# Calculated transverse speed of sound and formation energy for crystals that contain copper

This table covers 9 crystals that contain copper. It shows transverse speed of sound and formation energy. These were computed with PBEsol, using the unnamed code.

| crystal | transverse speed of sound (km/s) | formation energy (eV/atom) |
|---|---|---|
| ZnGaCuS3 (Cm) | 2.867 | -0.67 |
| HfCu2Si2 (I4/mmm) | 2.822 | -0.44 |
| Al2CuAsSe2 (I-4m2) | 2.671 | -0.53 |
| AlInCu2SeS3 (P1) | 2.526 | -0.63 |
| TiTaCu (P4/nmm) | 2.490 | -0.08 |
| CaCuBi (P6_3mc) | 2.147 | -0.50 |
| Cu2AuPd6Sn3 (Pmmm) | 2.049 | -0.39 |
| CdCu2SnSe3S (Cm) | 1.994 | -0.36 |
| CdCu2SnTe4 (Aem2) | 1.563 | -0.12 |

Transverse speed of sound and formation energy tend to move in opposite directions. Where the transverse speed of sound is higher, the formation energy is usually lower. HfCu2Si2 and AlInCu2SeS3 are one exception. The transverse speed of sound of HfCu2Si2 is higher (2.822 km/s against 2.526 km/s). But its formation energy is higher (-0.44 eV/atom against -0.63 eV/atom). The highest transverse speed of sound in the table belongs to ZnGaCuS3. The lowest belongs to CdCu2SnTe4. AlInCu2SeS3 and TiTaCu have nearly the same transverse speed of sound: 2.526 km/s and 2.490 km/s. Their formation energy differs clearly: -0.63 eV/atom against -0.08 eV/atom. For the 3 crystals that contain tin, the mean transverse speed of sound comes to 1.869 km/s. For all other crystals, it comes to 2.587 km/s. Keep in mind that some of these crystals exist only on paper. The calculations do not show which ones can be made.